All values of maximum atomic spin moment, change in volume per atom and gap between filled and empty levels in the table refer to 7 hafnium-doped crystals that contain oxygen and were computed with the unnamed code at the r2SCAN+rVV10 level.

| crystal | crystal structure | defect | max. spin moment of an atom (μB) | change in volume (%) | gap between filled and empty levels (eV) |
|---|---|---|---|---|---|
| LiLa2FeO6 | R-3 | Hf-doped, cell of 40 atoms | 2.4 | 0.27 | 0.072 |
| NbVO5 | Cm | Hf-doped, cell of 28 atoms | 0.7 | 1.52 | 0.987 |
| LaVO4 | P2_1/c | Hf-doped, cell of 24 atoms | 0.7 | 3.20 | 0.849 |
| Sr3V2O8 | R-3m | Hf-doped, cell of 26 atoms | 0.2 | 3.63 | 0.079 |
| YVO4 | I4_1/a | Hf-doped, cell of 24 atoms | 0.2 | 2.67 | 0.000 |
| ScVO4 | I4_1/amd | Hf-doped, cell of 48 atoms | 0.1 | 2.02 | 0.000 |
| ScTaO4 | P2/c | Hf-doped, cell of 24 atoms | 0.1 | 0.83 | 0.000 |

A larger maximum atomic spin moment is mostly found in crystals whose gap between filled and empty levels is also larger. For Hf-doped NbVO5 and Hf-doped LiLa2FeO6 the tendency does not hold. With 0.987 eV, the gap between filled and empty levels of Hf-doped NbVO5 is larger than the 0.072 eV of Hf-doped LiLa2FeO6, yet its maximum atomic spin moment, 0.7 μB, is smaller than 2.4 μB.